For 11 crystals with the zinc-blende structure, the table gives the lattice parameter a, shear modulus, density and band gap. These are calculated values, obtained with PBE+D3 in CP2K 2026.2.

```
crystal  a (Å)  shear modulus (GPa)  density (g/cm³)  band gap (eV)
LiBr      5.78                    6             2.98          4.974
SiC       4.36                  195             3.21          1.417
LaAs      6.79                    3             4.54          1.378
InP       5.93                   31             4.63          0.488
GaAs      5.73                   41             5.11          0.212
CuBr      5.64                   11             5.31          0.292
CdSe      6.13                   14             5.51          0.558
GaN       4.54                  102             5.93          1.557
LuS       5.93                   16             6.61          0.000
InN       5.05                   51             6.66          0.000
GaBi      6.41                   21             7.03          0.000
```

The shear modulus spans from 3 GPa for LaAs to 195 GPa for SiC. The shear modulus and the lattice parameter a tend to move in opposite directions, so a higher shear modulus usually comes with a smaller lattice parameter a. Compare GaBi and LiBr. The shear modulus is higher for GaBi (21 GPa against 6 GPa), but the lattice parameter a of GaBi is larger (6.41 Å against 5.78 Å), contrary to the trend.